# Calculated distance to the site's neighbours and maximum gap near the Fermi level, point defects in crystals that contain aluminium

The distance to the site's neighbours and maximum gap near the Fermi level given here for 17 point defects in crystals that contain aluminium came from r2SCAN+rVV10 calculations run in the unnamed plane-wave code.

| crystal | crystal structure | defect | mean distance to neighbours (Å) | max. gap near the Fermi level (eV) |
|---|---|---|---|---|
| AlPO4 | I-4 | Ga-doped, cell of 30 atoms | 1.82 | 6.24 |
| YAlO3 | Pnma | 4.17% P | 2.21 | 3.29 |
| Zn3Al2Se6 | R3 | S-doped, cell of 44 atoms | 2.36 | 2.41 |
| Al4CdP4Se | R3m | S-doped, cell of 40 atoms | 2.48 | 1.90 |
| AlN | zinc blende | Te-doped, cell of 54 atoms | 2.20 | 1.82 |
| AlGa3P4 | P-43m | Si-doped, cell of 32 atoms | 2.28 | 1.78 |
| AlGa5N6 | P3m1 | Pb-doped, cell of 48 atoms | 2.20 | 1.62 |
| ScAl2In3N6 | P31m | Sn-doped, cell of 36 atoms | 2.07 | 1.60 |
| Al2GaInTeSe3 | – | Sn-doped, sheet, cell of 32 atoms | 2.71 | 1.46 |
| Al3As2P | P3m1 | Ge-doped, cell of 24 atoms | 2.45 | 1.38 |
| AlAgO2 | Pna2_1 | Ga-doped, cell of 32 atoms | 1.83 | 1.17 |
| Al2GaAsP2 | I-4m2 | 5.56% Pb | 2.67 | 1.10 |
| AlFeO3 | R32 | Mn-doped, cell of 40 atoms | 1.99 | 1.02 |
| Al2AsP | P3m1 | N-doped, cell of 48 atoms | 2.05 | 0.97 |
| Al3InAs3P | Pm | Pb-doped, cell of 32 atoms | 2.74 | 0.86 |
| Sc2AlN3 | P4/mmm | O-doped, cell of 48 atoms | 2.23 | 0.64 |
| ScAlN2 | P-3m1 | Hf-doped, cell of 48 atoms | 2.18 | 0.53 |

The largest distance to the site's neighbours in the table belonged to Pb-doped Al3InAs3P (2.74 Å), the smallest to Ga-doped AlPO4 (1.82 Å). The distance to the site's neighbours and the maximum gap near the Fermi level showed no clear relation in this table. The mean distance to the site's neighbours was 1.96 Å for the 4 crystals that contain oxygen and 2.36 Å for the rest.